# Effective hole mass and effective electron mass of crystals that contain indium

Listed here are 8 crystals that contain indium together with their effective hole mass and effective electron mass, which were obtained from GLLB-SC calculations in GPAW. The geometries used here come from an earlier relaxation with LDA. No calculation is involved in the mean atomic mass, which follows from the composition given by the formula.

| crystal | hole mass (mₑ) | electron mass (mₑ) | mean atomic mass (u) |
|---|---|---|---|
| AlGaIn2As4 (Pmm2) | 0.13 | 0.062 | 78 |
| AlGaIn2As2P2 (Pmm2) | 0.20 | 0.113 | 67 |
| GaIn2P3 (Imm2) | 0.22 | 0.111 | 65 |
| GaIn2P3 (Cm) | 0.22 | 0.117 | 65 |
| GaInN2 (Pmc2_1) | 0.33 | 0.122 | 53 |
| AlGaIn2N4 (Pm) | 0.47 | 0.172 | 48 |
| GaInO3 (P6_3/mmc) | 1.70 | 0.270 | 47 |
| InAlN2 (Pmc2_1) | 0.65 | 0.222 | 42 |

Moving to entries with a larger effective hole mass, one usually finds that the effective electron mass is larger as well. This does not hold for GaIn2P3 (Imm2) compared with AlGaIn2As2P2. With a larger effective hole mass, 0.22 mₑ versus 0.20 mₑ, GaIn2P3 (Imm2) nonetheless has a smaller effective electron mass, 0.111 mₑ versus 0.113 mₑ. Of all entries, AlGaIn2As4 has the smallest effective electron mass at 0.062 mₑ, whereas GaInO3 reaches 0.270 mₑ, the largest effective electron mass listed.